Calculations with PBE+D3 in SIESTA 5.4.2 give the density, mean nearest-neighbour distance and minimum optical phonon frequency shown here. The set holds 11 crystals of three elements.

```
crystal           density (g/cm³)  mean nearest-neighbour distance (Å)  min. optical phonon at Γ (cm⁻¹)
GaBiO3 (R-3c)                8.98                               2.0818                           −130.5
Ag2BrCl (P4/nmm)             6.07                               2.7553                             12.4
CaCd2Sb2 (P-3m1)             6.00                               2.9438                             52.1
Zn3CdF8 (Pm-3m)              5.56                               2.2215                           −208.9
Zn4TeSe3 (P-43m)             5.40                               2.4847                             38.5
Zn7Se2S5 (I-4m2)             4.40                               2.3735                             49.8
MgZnSe2 (R3m)                4.14                               2.5018                             56.4
LiAgCl2 (R-3m)               4.01                               2.6309                             72.2
Na6CdBr8 (Fm-3m)             3.55                               2.9017                             53.6
Mg4TeSe3 (P-43m)             3.41                               2.6164                             64.1
CaCdCl4 (C2/m)               3.10                               2.6917                             50.2
```

- Minimum optical phonon frequency and density tend to move in opposite directions. Where the minimum optical phonon frequency is higher, the density is mostly lower.
- Not every crystal fits. MgZnSe2 has a higher minimum optical phonon frequency than CaCdCl4 (56.4 cm⁻¹ against 50.2 cm⁻¹), but a higher density (4.14 g/cm³ against 3.10 g/cm³).
- Another case goes against the trend. Compare Ag2BrCl with Zn3CdF8. For minimum optical phonon frequency, Ag2BrCl leads with 12.4 cm⁻¹, while Zn3CdF8 has −208.9 cm⁻¹. For density, the order does not follow: Ag2BrCl has 6.07 g/cm³, Zn3CdF8 has 5.56 g/cm³, so the value for Ag2BrCl is higher.
- The highest minimum optical phonon frequency belongs to LiAgCl2 (72.2 cm⁻¹). The lowest minimum optical phonon frequency belongs to Zn3CdF8 (−208.9 cm⁻¹).

Some entries in the table are negative. These are imaginary frequencies, written with a minus sign. They tell us that the structure is unstable as given.